### Computed mean nearest-neighbour distance, work function and surface energy of films with (010) faces

The table lists the mean nearest-neighbour distance, work function and surface energy of 11 films with (010) faces. All values were calculated with PBEsol in GPAW 26.7.0.

| crystal | crystal structure | film | mean nearest-neighbour distance (Å) | work function (eV) | surface energy (J/m²) |
|---|---|---|---|---|---|
| FeNiB2(010) | Pmc2_1 | 11.7 Å | 1.9260 | 5.175 | 3.084 |
| SiGeAs2O(010) | Cc | 9.5 Å | 1.9885 | 5.119 | 0.567 |
| CuSe2(010) | Pnnm | 12.2 Å | 2.4103 | 5.070 | 0.276 |
| FeCo(010) | Cmmm | 12.0 Å | 2.4003 | 5.046 | 2.650 |
| NiPtSiGe(010) | P2_1/m | 7.0 Å | 2.3040 | 4.795 | 1.717 |
| NiSi(010) | Pmmn | 4.9 Å | 2.3033 | 4.722 | 1.956 |
| TiGe2(010) | Fddd | 6.4 Å | 2.5909 | 4.639 | 1.499 |
| PdGe(010) | Pnma | 7.2 Å | 2.4554 | 4.591 | 1.375 |
| TiVSi4(010) | Amm2 | 3.5 Å | 2.4512 | 4.587 | 2.277 |
| InSn(010) | C2/m | 6.8 Å | 3.1122 | 4.040 | 0.427 |
| TiTaSi2(010) | P-6m2 | 7.3 Å | 2.5847 | 3.601 | 2.152 |

Where the mean nearest-neighbour distance was larger, the work function was mostly smaller. An example that did not follow was CuSe2(010) against NiSi(010). The mean nearest-neighbour distance was 2.4103 Å for CuSe2(010) and 2.3033 Å for NiSi(010), yet the work function of CuSe2(010) (5.070 eV) was larger than that of NiSi(010) (4.722 eV). The mean nearest-neighbour distance was about the same for TiGe2(010) (2.5909 Å) and TiTaSi2(010) (2.5847 Å), while the work function was not: 4.639 eV for TiGe2(010), 3.601 eV for TiTaSi2(010). The mean work function was 4.276 eV for the 3 crystals that contain titanium and 4.820 eV for the rest.